For this numerical experiment the density, mean nearest-neighbour distance and band gap of 6 crystals that contain nickel were calculated with PBEsol+U, using VASP 6.6.1, and the results are collected in the following table. The mean atomic mass is included for comparison. It follows from the formula and is not an outcome of the calculations.

```
crystal,structure,mean atomic mass (u),density (g/cm³),mean nearest-neighbour distance (Å),band gap (eV)
Mg2NiO3,Immm,25.9,4.7,2.0768,3.97
NiO,rock salt,37.3,7.1,2.0600,2.31
NiPtF6,R-3,46.0,6.4,1.9528,2.20
ScNiP,half-Heusler,44.9,5.2,2.4113,0.30
ScNiBi,half-Heusler,104.2,9.1,2.6497,0.00
ScNiSb,half-Heusler,75.1,7.0,2.5946,0.00
```

Crystals with a larger band gap tend to have a smaller mean nearest-neighbour distance, although the trend is not strict. Not all crystals follow the trend, as Mg2NiO3 and NiPtF6 show. The band gap is larger for Mg2NiO3 (3.97 eV versus 2.20 eV), but the mean nearest-neighbour distance of Mg2NiO3, 2.0768 Å, is larger than that of NiPtF6, 1.9528 Å. Of all the crystals listed, ScNiBi shows the largest mean nearest-neighbour distance (2.6497 Å) and NiPtF6 the smallest (1.9528 Å).